Comparing volume per atom and density across crystals that contain germanium

To get a feel for how such data can be read, we start from a table of 12 crystals that contain germanium. Their volume per atom and density were calculated with MACE-MPA-0 in MACE. The values of mean atomic mass are not outcomes of the calculations but follow from the formula of each crystal.

| crystal | structure | volume per atom (Å³) | mean atomic mass (u) | density (g/cm³) |
|---|---|---|---|---|
| SiGe5 | Imm2 | 22.76 | 65.21 | 4.8 |
| ZrGeO4 | I4_1/a | 10.87 | 37.98 | 5.8 |
| Co2SiGe | P4/mmm | 11.31 | 54.65 | 8.0 |
| Mg3CdGe4O8 | Pm | 15.17 | 37.74 | 4.1 |
| MoGe2 | I4/mmm | 15.71 | 80.40 | 8.5 |
| GaCo4Ge3 | R3 | 12.39 | 65.42 | 8.8 |
| SiGe4Pb3 | P3m1 | 29.49 | 117.53 | 6.6 |
| VCo2Pt2Ge | P-6m2 | 13.81 | 105.27 | 12.7 |
| PdRuGe2 | Pmn2_1 | 15.68 | 88.19 | 9.3 |
| GeSnO4 | I4_1/a | 10.72 | 42.56 | 6.6 |
| Pd3PtGe4 | Pm | 16.57 | 100.61 | 10.1 |
| SiGe3O8 | Immm | 9.28 | 31.16 | 5.6 |

The volume per atom and the mean atomic mass generally go up together here: where the volume per atom is larger, the mean atomic mass is usually higher too. Not every pair follows the trend, however. SiGe5 has a larger volume per atom than VCo2Pt2Ge, with 22.76 Å³ compared with 13.81 Å³, but its mean atomic mass of 65.21 u is lower than the 105.27 u of VCo2Pt2Ge.